## Entropy at 298 K and shear modulus of crystals of space group I4/mmm

Below are 13 crystals of space group I4/mmm with their entropy at 298 K and shear modulus. All values were calculated in Quantum ESPRESSO at the PBEsol level.

```
crystal  entropy at 298 K (J/(K·mol of atoms))  shear modulus (GPa)
Ba2Hg                                    59.20                   11
Hf2Hg                                    46.26                   50
YAu2                                     45.40                   43
YAg2                                     42.82                   34
ScAg2                                    37.79                   41
YRu2Ge2                                  32.41                   62
Ca2ZnN2                                  22.87                   48
Hf2TiN3                                  20.22                  172
YC2                                      19.59                   44
YCo2B2                                   19.39                  116
Sc2GaN3                                  18.49                  146
HfTi2N3                                  18.00                  183
Sc3GaN4                                  17.82                  147
```

- The highest entropy at 298 K in the table is that of Ba2Hg (59.20 J/(K·mol of atoms)), the lowest that of Sc3GaN4 (17.82 J/(K·mol of atoms)).
- Where the entropy at 298 K is higher, the shear modulus tends to be lower.
- Against the trend, Hf2Hg has a shear modulus of 50 GPa, higher than the 41 GPa of ScAg2, even though its entropy at 298 K of 46.26 J/(K·mol of atoms) is higher than the 37.79 J/(K·mol of atoms) of ScAg2.
- For YC2 and YCo2B2 the entropy at 298 K is almost equal (19.59 J/(K·mol of atoms), 19.39 J/(K·mol of atoms)), while the shear modulus is 44 GPa for the first and 116 GPa for the second.
- Mean entropy at 298 K: 19.48 J/(K·mol of atoms) for the 5 crystals that contain nitrogen, 37.86 J/(K·mol of atoms) for the rest.